**Maximum zone-centre phonon frequency without LO shift, minimum optical phonon frequency and effective electron mass of crystals that contain titanium**

The following table holds 7 crystals that contain titanium. For each of them the maximum zone-centre phonon frequency without LO shift, minimum optical phonon frequency and effective electron mass were calculated with SCAN, and the program used was VASP 6.6.1.

| crystal | max. phonon at Γ, no LO shift (cm⁻¹) | min. optical phonon at Γ (cm⁻¹) | electron mass (mₑ) |
|---|---|---|---|
| BaTiO3 (R3m) | 532 | 177.8 | 1.141 |
| TiSiO4 (Cmmm) | 878 | −120.4 | 0.914 |
| HfTiPb2O6 (Fm-3m) | 858 | −141.6 | 0.847 |
| BaTiS3 (R3m) | 327 | 88.6 | 0.572 |
| Ba2TiPbO6 (Fm-3m) | 753 | 48.5 | 0.359 |
| MgTiO3 (cubic perovskite) | 653 | −251.1 | 0.345 |
| TiGeO3 (cubic perovskite) | 577 | −239.1 | 0.288 |

In most of the table, the minimum optical phonon frequency grows with the effective electron mass, so that a larger effective electron mass tends to come with a higher minimum optical phonon frequency. TiSiO4 and BaTiS3 go against this. Although TiSiO4 has the larger effective electron mass of the two (0.914 mₑ and 0.572 mₑ), its minimum optical phonon frequency of −120.4 cm⁻¹ is lower than the 88.6 cm⁻¹ of BaTiS3. The effective electron mass is largest for BaTiO3, at 1.141 mₑ, and smallest for TiGeO3, at 0.288 mₑ. The table lists the phonon frequencies of the structure. Any frequency shown with a minus sign is in fact imaginary, and its presence means that this form of the structure is not stable.